Elastic constant C12, Poisson's ratio, transverse speed of sound and density of crystals of three elements

The table holds 9 crystals of three elements with their elastic constant C12, Poisson's ratio, transverse speed of sound and density, all calculated with PET-OMat-S using UPET.

```
crystal    structure  C12 (GPa)  Poisson's ratio  transverse speed of sound (km/s)  density (g/cm³)
Cd2TeSe         P3m1         31             0.34                             1.591            5.417
Al5As4P          R3m         44             0.26                             3.487            3.363
MgScAg2      Heusler         65             0.36                             1.947            6.127
B3P2N           P3m1        111             0.19                             6.904            3.052
Ta2Nb2C3      I4/mmm        130             0.27                             3.636           10.926
Al4CuRh5      P4/mmm        137             0.28                             3.362            8.480
Mn2Fe5Co3     P4/mmm        154             0.31                             3.133            8.280
NiCu2Pt       P4/mmm        157             0.34                             2.247           12.587
TiMoN         I4_1md        161             0.34                             3.272            7.060
```

The density runs from 3.052 g/cm³ for B3P2N up to 12.587 g/cm³ for NiCu2Pt. Crystals with a higher elastic constant C12 mostly have a higher density as well, though not in every case. One exception is TiMoN: its elastic constant C12 is higher than that of Ta2Nb2C3 (161 GPa against 130 GPa), yet its density is lower (7.060 g/cm³ against 10.926 g/cm³). Mn2Fe5Co3 and NiCu2Pt have nearly the same elastic constant C12 (154 GPa and 157 GPa), but clearly different densities (8.280 g/cm³ and 12.587 g/cm³).